**Crystals that contain indium: band gap, effective electron mass and effective hole mass**

Listed here are 17 crystals that contain indium together with their band gap, effective electron mass and effective hole mass. The calculations used r2SCAN as implemented in GPAW. The crystal structures were relaxed beforehand with PBEsol. Only the mean atomic mass is not calculated. It is fixed by the formula.

\begin{tabular}{lrrrr}
\hline
crystal & band gap (eV) & electron mass (mₑ) & hole mass (mₑ) & mean atomic mass (u) \\
\hline
Al2GaIn3P6 (P3m1) & 1.245 & 0.166 & 0.30 & 54 \\
Y2AlGa3In2O12 (R3) & 3.311 & 0.320 & 1.94 & 42 \\
Al2GaInSb4 (Pm) & 0.581 & 0.074 & 0.13 & 91 \\
Al2Ga5InN8 (I-4m2) & 2.282 & 0.205 & 0.50 & 39 \\
AlGa2InAs2P2 (Pm) & 0.882 & 0.120 & 0.21 & 62 \\
Al2GaInO6 (P-3m1) & 3.356 & 0.301 & 1.49 & 33 \\
InAlN2 (P3m1) & 1.368 & 0.175 & 0.49 & 42 \\
GaInN2 (R3m) & 0.559 & 0.076 & 0.20 & 53 \\
AlIn3As2P2 (Fmm2) & 1.138 & 0.085 & 0.18 & 73 \\
AlIn2N3 (R3) & 1.012 & 0.137 & 0.40 & 50 \\
Sc2AlInN4 (Pmmm) & 1.296 & 0.333 & 0.41 & 36 \\
CaGaInTe4 (I-4) & 0.983 & 0.263 & 0.49 & 105 \\
AlInO3 (P6\_3/mmc) & 3.018 & 0.293 & 1.49 & 38 \\
InHF2 (P4/mmm) & 1.739 & 0.318 & 0.60 & 38 \\
AlGaIn2S6 (P-6m2) & 0.833 & 0.158 & 1.03 & 52 \\
MgGaInTe4 (I-4) & 1.576 & 0.443 & 0.30 & 103 \\
In3As2P (I-4m2) & 0.416 & 0.029 & 0.08 & 88 \\
\hline
\end{tabular}

The largest effective electron mass in the table belongs to MgGaInTe4, at 0.443 mₑ, and the smallest to In3As2P, at 0.029 mₑ. On the whole, effective electron mass follows band gap: where the band gap is larger, the effective electron mass tends to be larger. Compare Al2Ga5InN8 with Sc2AlInN4. Al2Ga5InN8 has the larger band gap, 2.282 eV against 1.296 eV, and still its effective electron mass of 0.205 mₑ is smaller than the 0.333 mₑ of Sc2AlInN4.